# Maximum atomic spin moment and volume per atom of crystals of four elements

Each row of the table is one of 11 crystals of four elements, and the columns give the maximum atomic spin moment and volume per atom. These values were obtained by calculation with PBE+U in VASP.

| crystal | max. spin moment of an atom (μB) | volume per atom (Å³) |
|---|---|---|
| Cs2Fe3SnF12 (R-3m) | 3.79 | 18.1 |
| CsCoPdF5 (Imma) | 2.78 | 17.3 |
| Cs2Mn2Ge2O7 (P-31m) | 4.63 | 14.9 |
| Sr3YNiO6 (R-3c) | 1.50 | 14.4 |
| Ni2Sn2PbO8 (R-3m) | 1.80 | 13.5 |
| BaCr2Fe2O8 (R-3) | 4.25 | 13.4 |
| Na3Ca2VO6 (Fddd) | 0.00 | 12.5 |
| Mn4CdCoO8 (F-43m) | 4.08 | 11.9 |
| TiAlFeO5 (Cmc2_1) | 4.31 | 11.1 |
| Cr5AlFe6O16 (Cm) | 4.28 | 11.0 |
| Li2Ti2CrO7 (P2_1/m) | 2.05 | 11.0 |

Start by finding the ends of the range. Cs2Mn2Ge2O7 has the largest maximum atomic spin moment in the table, 4.63 μB, and Na3Ca2VO6 has the smallest maximum atomic spin moment, 0.00 μB. If you look for a link between maximum atomic spin moment and volume per atom here, you will not find a clear one. Splitting the table helps here. Crystals that contain iron, 4 in all, average 4.16 μB in maximum atomic spin moment, and the rest average 2.41 μB. Keep in mind that such calculations cannot show whether every one of these crystals can be made, and some are known only on paper.